## Calculated densities of states near the Fermi level of crystals of space group Amm2

The table below lists the densities of states near the Fermi level of 12 crystals of space group Amm2, calculated with LAK in VASP. The crystal structures were relaxed beforehand with PBEsol. As a quantity determined by the formula, the mean atomic mass is not among the calculated results.

| crystal | DOS within 0.2 eV of the Fermi level (states/eV per atom) | mean atomic mass (u) |
|---|---|---|
| Al2W2BC | 0.31 | 74.08 |
| Hf2In3Au3 | 0.43 | 161.54 |
| Nb3V2N5 | 0.09 | 45.06 |
| ZrNbSi4 | 0.39 | 49.41 |
| Ca2AuGe | 0.50 | 87.44 |
| Ge7Sn | 0.01 | 78.39 |
| Au2GeCO | 0.25 | 98.92 |
| In2W2BC | 0.40 | 103.36 |
| Hf2Al3Au3 | 0.41 | 128.60 |
| WGeO5 | 0.10 | 48.07 |
| Hf2Ga3Au3 | 0.45 | 144.63 |
| NiCu3Ag2Sn2 | 0.37 | 87.81 |

There is a general tendency for the density of states near the Fermi level to be higher when the mean atomic mass is higher. The tendency does not hold for Au2GeCO and ZrNbSi4: Au2GeCO has the higher mean atomic mass of the two, 98.92 u against 49.41 u, but its density of states near the Fermi level, 0.25 states/eV per atom, is lower than that of ZrNbSi4, 0.39 states/eV per atom. Along Hf2Al3Au3 0.41 states/eV per atom, Hf2Ga3Au3 0.45 states/eV per atom, Hf2In3Au3 0.43 states/eV per atom, where a single element is exchanged for the one below it in the periodic table, the density of states near the Fermi level follows no uniform direction. The 5 crystals that contain gold have a mean density of states near the Fermi level of 0.41 states/eV per atom, compared with 0.24 states/eV per atom for the rest.